Listed below are 15 crystals of space group Cm and their mean nearest-neighbour distance, maximum zone-centre phonon frequency without LO shift and formation energy, each computed in MACE with MACE-MPA-0.

```json
[
  {"crystal": "SiGe2PbSe5", "mean nearest-neighbour distance (Å)": 2.5541, "max. phonon at Γ, no LO shift (cm⁻¹)": 267.10, "formation energy (eV/atom)": -0.216},
  {"crystal": "MgTiSe3", "mean nearest-neighbour distance (Å)": 2.5381, "max. phonon at Γ, no LO shift (cm⁻¹)": 278.73, "formation energy (eV/atom)": -1.046},
  {"crystal": "Ti2CuW2", "mean nearest-neighbour distance (Å)": 2.6604, "max. phonon at Γ, no LO shift (cm⁻¹)": 237.35, "formation energy (eV/atom)": 0.073},
  {"crystal": "NbMo2Si5Ge", "mean nearest-neighbour distance (Å)": 2.6093, "max. phonon at Γ, no LO shift (cm⁻¹)": 387.09, "formation energy (eV/atom)": -0.428},
  {"crystal": "TaNbSe5", "mean nearest-neighbour distance (Å)": 2.4242, "max. phonon at Γ, no LO shift (cm⁻¹)": 258.12, "formation energy (eV/atom)": -0.457},
  {"crystal": "ZrHf2SiSe8", "mean nearest-neighbour distance (Å)": 2.5479, "max. phonon at Γ, no LO shift (cm⁻¹)": 277.68, "formation energy (eV/atom)": -0.902},
  {"crystal": "Na2MnSnTe4", "mean nearest-neighbour distance (Å)": 2.9623, "max. phonon at Γ, no LO shift (cm⁻¹)": 167.88, "formation energy (eV/atom)": -0.503},
  {"crystal": "Ba2Sr2Si5Sn3", "mean nearest-neighbour distance (Å)": 2.7877, "max. phonon at Γ, no LO shift (cm⁻¹)": 302.58, "formation energy (eV/atom)": -0.368},
  {"crystal": "Ta2W3N5", "mean nearest-neighbour distance (Å)": 2.1624, "max. phonon at Γ, no LO shift (cm⁻¹)": 495.29, "formation energy (eV/atom)": -0.573},
  {"crystal": "Ni3Cu5", "mean nearest-neighbour distance (Å)": 2.5114, "max. phonon at Γ, no LO shift (cm⁻¹)": 249.22, "formation energy (eV/atom)": 0.018},
  {"crystal": "Ga5As4P", "mean nearest-neighbour distance (Å)": 2.4441, "max. phonon at Γ, no LO shift (cm⁻¹)": 334.63, "formation energy (eV/atom)": -0.367},
  {"crystal": "Mg2GeTe2O2", "mean nearest-neighbour distance (Å)": 2.1172, "max. phonon at Γ, no LO shift (cm⁻¹)": 636.09, "formation energy (eV/atom)": -1.303},
  {"crystal": "Lu2NbAlO7", "mean nearest-neighbour distance (Å)": 1.8953, "max. phonon at Γ, no LO shift (cm⁻¹)": 889.46, "formation energy (eV/atom)": -3.374},
  {"crystal": "La3LuO6", "mean nearest-neighbour distance (Å)": 2.2999, "max. phonon at Γ, no LO shift (cm⁻¹)": 513.50, "formation energy (eV/atom)": -3.607},
  {"crystal": "GaIn4Sb4As", "mean nearest-neighbour distance (Å)": 2.7256, "max. phonon at Γ, no LO shift (cm⁻¹)": 216.37, "formation energy (eV/atom)": -0.142}
]
```

The mean nearest-neighbour distances range from 1.8953 Å for Lu2NbAlO7 to 2.9623 Å for Na2MnSnTe4. An inverse relation between mean nearest-neighbour distance and maximum zone-centre phonon frequency without LO shift is observed: a larger mean nearest-neighbour distance mostly goes with a lower maximum zone-centre phonon frequency without LO shift. This does not hold for NbMo2Si5Ge compared with TaNbSe5. With a larger mean nearest-neighbour distance, 2.6093 Å versus 2.4242 Å, NbMo2Si5Ge nonetheless has a higher maximum zone-centre phonon frequency without LO shift, 387.09 cm⁻¹ versus 258.12 cm⁻¹.